# Calculated mean nearest-neighbour distance and surface energy for films that contain vanadium

For 8 films that contain vanadium, the mean nearest-neighbour distance and surface energy were calculated with MACE-MPA-0 in MACE. The results are listed in the table below.

```
crystal	crystal structure	film	mean nearest-neighbour distance (Å)	surface energy (J/m²)
V4Pd5(001)	I4/mmm	7.4 Å	2.561	1.701
VWSi3Ge(010)	Amm2	4.5 Å	2.508	1.550
TaVC(11-20)	P3m1	7.6 Å	2.047	3.018
V2CN(110)	P4/mmm	4.1 Å	1.985	1.295
VGaC2(11-20)	R3m	6.5 Å	1.871	1.652
VO2(100)	P4_2/mnm	9.2 Å	1.863	0.782
V2Cd2O7(110)	C2/m	11.1 Å	1.834	0.288
NbVO5(010)	Cm	5.6 Å	1.760	0.415
```

Of the crystals listed, TaVC(11-20) has the highest surface energy, 3.018 J/m², and V2Cd2O7(110) has the lowest, 0.288 J/m². Crystals with a larger mean nearest-neighbour distance tend to have a higher surface energy.

The tendency does not hold for V4Pd5(001) and TaVC(11-20). The mean nearest-neighbour distance of V4Pd5(001), 2.561 Å, is larger than that of TaVC(11-20), 2.047 Å, but its surface energy, 1.701 J/m², is lower than the 3.018 J/m² of TaVC(11-20). Averaged over the 3 crystals that contain oxygen, the surface energy is 0.495 J/m², compared with 1.843 J/m² for the rest.